CP2K was used with optB88-vdW for all entries. The table holds work function and density of states near the Fermi level. It covers 9 films with (010) faces. These calculations used fixed structures. They had been relaxed earlier with PBE.

```
crystal	crystal structure	film	work function (eV)	DOS within 0.2 eV of the Fermi level (states/eV per atom)
TiW(010)	Cmmm	13.7 Å	4.8	1.5
Ti5Nb(010)	Cm	7.1 Å	3.5	1.5
ZrTiSi2(010)	Pmc2_1	5.2 Å	4.2	1.2
WMoC(010)	Pna2_1	6.1 Å	4.4	0.7
HfTiSi2(010)	P2_1/m	7.4 Å	3.9	0.6
HfPtSi2(010)	Pmc2_1	20.4 Å	3.7	0.5
TiGe2(010)	Fddd	10.8 Å	4.7	0.5
TaNbAl6(010)	C2/m	9.6 Å	4.6	0.4
CaLaCu4Ge4(010)	C2/m	8.4 Å	4.0	0.4
```

The work function and the density of states near the Fermi level show no clear relation in this table. Group the crystals by whether they contain titanium. The 5 that do average 1.1 states/eV per atom in density of states near the Fermi level. The others average 0.5 states/eV per atom.